For 8 crystals of space group P4/mmm, the density of states near the Fermi level and Fermi velocity were calculated with RPBE using Elk 10.4.9. The results are collected in the following table. All calculations were performed on structures that had been relaxed beforehand with PBE. The column for mean atomic mass is computed from the formula of each crystal and is independent of the method used.

```
crystal,DOS within 0.2 eV of the Fermi level (states/eV per atom),mean Fermi velocity (×10⁵ m/s),mean atomic mass (u)
GaAgTeSe,0.4,7.91,96.04
NbAlCo2,0.7,3.83,59.44
Al2NiRh,0.4,4.63,53.89
TiNbCo2,0.7,3.12,64.66
GaInTeSe,0.4,8.58,97.78
CdCuO2,0.2,6.14,51.99
NbGaCo2,0.7,3.79,70.12
CaCuO2,0.2,6.57,33.91
```

As a rule, the crystals whose density of states near the Fermi level is higher are those whose Fermi velocity is lower. The tendency is not without exceptions. The tendency does not hold for GaInTeSe and CdCuO2: with 0.4 states/eV per atom the density of states near the Fermi level of GaInTeSe is higher than the 0.2 states/eV per atom of CdCuO2, while the Fermi velocity of GaInTeSe, 8.58 ×10⁵ m/s, is higher than that of CdCuO2, 6.14 ×10⁵ m/s. Of the crystals in the table, GaInTeSe has the highest Fermi velocity at 8.58 ×10⁵ m/s, and TiNbCo2 the lowest at 3.12 ×10⁵ m/s.